**Density and mean nearest-neighbour distance for crystals that contain phosphorus**

Covered here: 16 crystals that contain phosphorus, each with its density and mean nearest-neighbour distance as calculated by optB86b-vdW in VASP 6.6.1.

| crystal | structure | density (g/cm³) | mean nearest-neighbour distance (Å) |
|---|---|---|---|
| BP | P-6m2 | 2.17 | 1.8547 |
| BP | wurtzite | 2.96 | 1.9617 |
| Al2PN | R3m | 2.71 | 2.0349 |
| Ru8Ge2BP | I4mm | 10.05 | 2.2932 |
| AlP | zinc blende | 2.33 | 2.3767 |
| Al2AsP | P-4m2 | 3.03 | 2.4093 |
| MgGeP2 | P-4m2 | 2.95 | 2.4160 |
| GaInP2 | R3m | 4.41 | 2.4184 |
| GeSnP2 | R3m | 3.87 | 2.4201 |
| Ga6SbAs3P2 | P3m1 | 4.92 | 2.4423 |
| AlGaSbP | P222_1 | 4.18 | 2.4776 |
| AlGaIn2As3P | R3m | 4.78 | 2.5018 |
| Al3In3SbAs3P2 | P31m | 4.45 | 2.5056 |
| ReWMo2P4I4 | Pm | 7.51 | 2.5204 |
| InP | zinc blende | 4.67 | 2.5638 |
| GaIn2Sb2P | I-4m2 | 5.27 | 2.6419 |

GaIn2Sb2P has the largest mean nearest-neighbour distance in the table, at 2.6419 Å, and BP (P-6m2) the smallest, at 1.8547 Å. Sorting by mean nearest-neighbour distance shows a tendency: the larger the mean nearest-neighbour distance, the higher the density, with some departures. Consider AlGaSbP and Ru8Ge2BP. Although the mean nearest-neighbour distance of AlGaSbP is larger (2.4776 Å against 2.2932 Å), its density is lower: 4.18 g/cm³ against 10.05 g/cm³.